# Point defects in crystals that contain magnesium: maximum gap near the Fermi level and substitution energy

The table lists 16 point defects in crystals that contain magnesium with their maximum gap near the Fermi level and substitution energy. I calculated all values with PBEsol in VASP.

| crystal | crystal structure | defect | max. gap near the Fermi level (eV) | substitution energy (eV) |
|---|---|---|---|---|
| MgSiN2 | P3m1 | S-doped, cell of 36 atoms | 1.2 | 2.129 |
| Mg2Zn3O5 | Cm | Al-doped, cell of 30 atoms | 1.6 | -2.682 |
| MgZn2O3 | Cm | La-doped, cell of 36 atoms | 1.3 | -0.149 |
| MgZnTe2 | R3m | Li-doped, cell of 28 atoms | 1.6 | 0.034 |
| Mg2SeS | R3m | Sb-doped, cell of 28 atoms | 1.2 | 3.808 |
| MgCdS2 | P3m1 | Se-doped, cell of 36 atoms | 1.9 | 0.336 |
| Mg2ZnO3 | P-3m1 | Bi-doped, cell of 24 atoms | 2.1 | 4.562 |
| MgZn2S3 | P3m1 | Se-doped, cell of 48 atoms | 2.2 | 0.567 |
| MgZnGeSnO6 | R3 | Al-doped, cell of 40 atoms | 2.2 | -1.968 |
| Mg4AsCl5 | P-62m | S-doped, cell of 30 atoms | 2.3 | 2.269 |
| MgTiO3 | R3c | In-doped, cell of 40 atoms | 3.2 | 6.981 |
| Mg5ZnO6 | Cmmm | Sb-doped, cell of 24 atoms | 1.5 | 7.579 |
| CaMgF4 | P4/mmm | Ag-doped, cell of 24 atoms | 4.6 | 9.175 |
| MgSc2Se4 | I4_1/amd | Bi-doped, cell of 28 atoms | 0.8 | 3.088 |
| MgZn3O4 | P3m1 | La-doped, cell of 32 atoms | 0.9 | 0.278 |
| MgO | rock salt | Au-doped, cell of 32 atoms | 1.5 | 7.849 |

In this table, the maximum gap near the Fermi level and the substitution energy show no clear relation. The largest maximum gap near the Fermi level in the table belongs to Ag-doped CaMgF4, at 4.6 eV, and the smallest to Bi-doped MgSc2Se4, at 0.8 eV.

I treat the defects as neutral, with energies for exchange of atoms with the pure elements.